The table lists the Poisson's ratio, longitudinal speed of sound and mean nearest-neighbour distance of 10 crystals of two elements, calculated with RPBE in SIESTA.

```
crystal,structure,Poisson's ratio,longitudinal speed of sound (km/s),mean nearest-neighbour distance (Å)
SiC,zinc blende,0.153,12.202,1.909
WC,zinc blende,0.448,4.944,2.044
HfN,NiAs type,0.273,5.592,2.323
NiSi2,fluorite,0.347,6.497,2.378
GaAs,zinc blende,0.226,4.887,2.537
CdS,zinc blende,0.333,3.948,2.611
ZnTe,zinc blende,0.280,3.739,2.707
CdTe,zinc blende,0.329,2.880,2.925
ZrTa,Cmmm,0.387,4.006,2.968
ScAg,CsCl type,0.307,4.546,3.006
```

Across the table, the mean nearest-neighbour distance spans from 1.909 Å for SiC up to 3.006 Å for ScAg. There is a tendency for the longitudinal speed of sound to be lower where the mean nearest-neighbour distance is larger.

ScAg and ZnTe run against this tendency. ScAg has the larger mean nearest-neighbour distance of the two (3.006 Å against 2.707 Å), yet its longitudinal speed of sound is higher (4.546 km/s against 3.739 km/s). The same kind of deviation occurs for NiSi2 and WC. NiSi2 shows the larger mean nearest-neighbour distance of the two, 2.378 Å compared with 2.044 Å. Its longitudinal speed of sound is still higher than that of WC, 6.497 km/s compared with 4.944 km/s.